# Calculated electron affinity, minimum direct gap and ionisation energy of films with (11-20) faces

The table below lists electron affinity, minimum direct gap and ionisation energy for 8 films with (11-20) faces. All values were calculated with r2SCAN in VASP.

| crystal | crystal structure | film | electron affinity (eV) | minimum direct gap (eV) | ionisation energy (eV) |
|---|---|---|---|---|---|
| ScAlN2(11-20) | R3m | 11.5 Å | 1.9 | 2.33 | 4.223 |
| GaAs(11-20) | wurtzite | 8.1 Å | 3.7 | 1.94 | 5.446 |
| YTeCl(11-20) | P6_3mc | 6.4 Å | 3.3 | 1.88 | 5.160 |
| Al2InAs3(11-20) | P3m1 | 8.2 Å | 4.0 | 1.77 | 5.495 |
| WO3(11-20) | P6/mmm | 8.7 Å | 6.1 | 1.15 | 7.164 |
| CdSnPbTe3(11-20) | P3m1 | 8.8 Å | 4.1 | 1.11 | 4.846 |
| Si3Ge(11-20) | R3m | 15.5 Å, H-capped | 3.6 | 1.05 | 4.661 |
| MgCdAsCl(11-20) | P3m1 | 6.6 Å | 4.2 | 1.02 | 5.234 |

In this set, the ionisation energy spans 4.223 eV (ScAlN2(11-20)) to 7.164 eV (WO3(11-20)). As a general tendency, the ionisation energy is higher in crystals whose electron affinity is larger. CdSnPbTe3(11-20) and GaAs(11-20) go against this trend: CdSnPbTe3(11-20) has the larger electron affinity of the two (4.1 eV against 3.7 eV), yet its ionisation energy is lower (4.846 eV against 5.446 eV). Another counterexample comes from MgCdAsCl(11-20) and Al2InAs3(11-20). Although MgCdAsCl(11-20) shows the larger electron affinity of the two, at 4.2 eV against 4.0 eV, its ionisation energy is lower, with 5.234 eV for MgCdAsCl(11-20) and 5.495 eV for Al2InAs3(11-20).